## Crystals of four elements: formation energy and maximum atomic spin moment

Below are the formation energy and maximum atomic spin moment of 15 crystals of four elements. They come from r2SCAN calculations in VASP 6.6.1. Mean atomic masses are taken from the formula alone.

| crystal | formation energy (eV/atom) | max. spin moment of an atom (μB) | mean atomic mass (u) |
|---|---|---|---|
| HfVW2O8 (P-4m2) | -2.57 | 1.9 | 60.4 |
| Sr2CuTeO6 (I4/m) | -2.08 | 0.7 | 46.2 |
| TiCrCuS4 (Imma) | -1.16 | 3.0 | 41.7 |
| VZnCu2S4 (I-4) | -0.74 | 1.4 | 46.5 |
| AlNiCu2Ag (Pm) | 0.10 | 0.5 | 64.1 |
| NaVMnF6 (P4_2nm) | -3.11 | 4.6 | 27.0 |
| Al4CoCu2Pt (Cmmm) | -0.53 | 1.1 | 61.1 |
| Al6CoNi4Pt (P4/mmm) | -0.72 | 0.7 | 54.2 |
| SrMnPF (P4/nmm) | -2.13 | 3.7 | 48.1 |
| MgCd2NiO4 (P3m1) | -1.47 | 1.6 | 46.5 |
| TiRu2BiO6 (R3) | -1.59 | 0.5 | 55.5 |
| Ba2RuBiO6 (Fm-3m) | -2.08 | 2.1 | 68.1 |
| Ga4Co6GeSn3 (C2) | -0.04 | 0.9 | 75.8 |
| VMnCuF6 (P4_2nm) | -2.66 | 4.6 | 31.5 |
| Hf3Ti3Cr2N8 (Immm) | -1.68 | 2.9 | 55.9 |

On average, the maximum atomic spin moment is 4.3 μB for the 3 crystals that contain fluorine. For the rest, it is 1.4 μB. A trend links the two properties. When the maximum atomic spin moment is larger, the formation energy is usually lower. Compare TiCrCuS4 with Sr2CuTeO6. The maximum atomic spin moment of TiCrCuS4 is larger, at 3.0 μB against 0.7 μB. But its formation energy is higher, at -1.16 eV/atom against -2.08 eV/atom. Likewise, Al4CoCu2Pt has a larger maximum atomic spin moment than TiRu2BiO6 (1.1 μB vs. 0.5 μB) but a higher formation energy (-0.53 eV/atom vs. -1.59 eV/atom).